This data set lists the density and shear modulus of 6 crystals that contain gallium, all calculated with vdW-DF-C09 in SIESTA.

| crystal | density (g/cm³) | shear modulus (GPa) |
|---|---|---|
| GaInTe5 (I-4) | 6.07 | 16.5 |
| AlGaSe5 (I-4) | 4.83 | 24.4 |
| GaAlSb2 (R3m) | 4.79 | 29.3 |
| GaAlAs2 (R3m) | 4.40 | 40.0 |
| SrGa2P2 (P6_3/mmc) | 4.30 | 45.4 |
| GaP (wurtzite) | 4.04 | 49.1 |

The density is highest for GaInTe5, with 6.07 g/cm³, and lowest for GaP, with 4.04 g/cm³. The order of the crystals by density is the order by shear modulus turned around, entry for entry.